## Calculated band gap, ionisation energy and electron affinity for films with (110) faces

We calculated the band gap, ionisation energy and electron affinity of 13 films with (110) faces with HSEsol. The calculations were run in VASP, and the results are collected in the table below. The crystal structures were relaxed beforehand with PBE, a different method from the one used for the values here.

```
crystal,crystal structure,film,band gap (eV),ionisation energy (eV),electron affinity (eV)
AlAs(110),zinc blende,6.1 Å,0.900,5.9,4.961
InCuSe2(110),I-42d,8.3 Å,1.429,5.8,4.354
InP(110),zinc blende,12.6 Å,1.673,5.7,3.977
GaCuSe2(110),I-42d,10.0 Å,1.875,6.0,4.109
Ge5Sn(110),C2/m,"7.9 Å, H-capped",1.927,5.3,3.333
NaAgO(110),half-Heusler,4.0 Å,2.012,5.7,3.711
CdPdO2(110),Pmna,5.3 Å,2.103,6.2,4.122
ScAlN2(110),P4/mmm,6.5 Å,2.272,4.4,2.080
AlCuS2(110),I-42d,7.6 Å,2.922,6.5,3.562
Ge2N2O(110),–,"9 Å, N at the surface",2.935,7.8,4.827
AlP(110),zinc blende,3.9 Å,3.036,6.6,3.549
Hf2Sn3O10(110),–,"7 Å, Hf at the surface",3.118,7.3,4.171
BaCl2(110),fluorite,15.5 Å,5.959,7.2,1.197
```

The ionisation energy and the band gap tend to go together here. Where the ionisation energy is higher, the band gap is mostly larger as well. Compare AlAs(110) with ScAlN2(110): the ionisation energy of AlAs(110) is higher (5.9 eV against 4.4 eV), while its band gap is smaller (0.900 eV against 2.272 eV). This runs against the tendency. The same departure from the tendency also appears for InCuSe2(110) and Ge5Sn(110): the ionisation energy of InCuSe2(110) is higher (5.8 eV versus 5.3 eV), but its band gap is smaller, at 1.429 eV compared with 1.927 eV.